Crystals of space group P4/mmm that contain oxygen: band gaps

This entry lists 9 crystals of space group P4/mmm that contain oxygen together with their band gaps, which I obtained from rVV10 calculations in VASP 6.6.1. The geometries come from an earlier relaxation with r2SCAN. I did not calculate the mean atomic mass. It comes from the chemical formula alone.

| crystal | band gap (eV) | mean atomic mass (u) |
|---|---|---|
| BaCaSn2O6 | 1.3 | 51.08 |
| Sr2TaSnO6 | 0.0 | 57.09 |
| BaSn2PbO6 | 1.1 | 67.79 |
| ZrSnPb2O6 | 2.4 | 72.03 |
| ZrNbPb2O6 | 0.0 | 69.45 |
| Ba2ZrRuO6 | 0.0 | 56.29 |
| ZrTiPb2O6 | 2.2 | 64.95 |
| Sr2RuSnO6 | 0.0 | 49.10 |
| Sr2TiSnO6 | 2.9 | 43.78 |

As far as I can tell, the mean atomic mass and the band gap vary independently in this table.